Maximum zone-centre phonon frequency without LO shift, formation energy and longitudinal speed of sound calculated for crystals that contain germanium

For 16 crystals that contain germanium we have calculated the maximum zone-centre phonon frequency without LO shift, formation energy and longitudinal speed of sound with PET-OMAD-S+D3(BJ), using UPET 0.3.1, and the results are collected in the following table. Unlike the other columns, the mean atomic mass is not calculated but follows from the formula alone.

| crystal | structure | mean atomic mass (u) | max. phonon at Γ, no LO shift (cm⁻¹) | formation energy (eV/atom) | longitudinal speed of sound (km/s) |
|---|---|---|---|---|---|
| TiSiGeN4 | Pm | 29.23 | 966 | -0.933 | 6.5 |
| SiGePbN4 | Pm | 51.99 | 914 | -0.028 | 5.7 |
| Si4GeC5 | R3m | 24.50 | 909 | -0.170 | 10.6 |
| Si7GeC8 | Pm | 22.83 | 901 | -0.224 | 11.1 |
| Hf5GeN8 | Pm | 76.94 | 886 | -1.368 | 4.9 |
| Hf3Ge3N8 | P-6 | 61.82 | 880 | -0.843 | 5.0 |
| Ge3Sn3N8 | P-6 | 49.01 | 839 | -0.041 | 5.4 |
| Hf3Ge3N8 | R-3m | 61.82 | 807 | -0.926 | 6.6 |
| Si5GeC4 | I-4 | 26.11 | 782 | -0.038 | 9.3 |
| MgGeN2 | I-42d | 31.24 | 745 | -0.772 | 7.6 |
| Zn2SiGeP4 | I-4 | 44.42 | 480 | -0.232 | 6.3 |
| Ru4Si3Ge | R3 | 70.15 | 439 | -0.684 | 6.1 |
| Zn2SiGeAs4 | I-4 | 66.40 | 392 | -0.096 | 5.0 |
| Zn2SiGeSb4 | I-4 | 89.81 | 343 | 0.098 | 4.1 |
| In4GeP2Te | I-42m | 90.18 | 310 | -0.073 | 3.9 |
| In4GeBi2Te | I-42m | 134.68 | 224 | 0.063 | 3.0 |

The highest longitudinal speed of sound in the table belongs to Si7GeC8 (11.1 km/s), the lowest to In4GeBi2Te (3.0 km/s). As a broad tendency, the crystals with the higher mean atomic mass are those with the lower longitudinal speed of sound, but the tendency admits exceptions. Hf3Ge3N8 (R-3m) is an exception: its mean atomic mass is higher than that of Ge3Sn3N8 (61.82 u against 49.01 u), yet its longitudinal speed of sound is higher, 6.6 km/s against 5.4 km/s. Ru4Si3Ge and Hf3Ge3N8 (P-6) also do not follow the tendency. With 70.15 u, the mean atomic mass of Ru4Si3Ge is higher than the 61.82 u of Hf3Ge3N8 (P-6), while the longitudinal speed of sound of Ru4Si3Ge, 6.1 km/s, is higher than that of Hf3Ge3N8 (P-6), 5.0 km/s.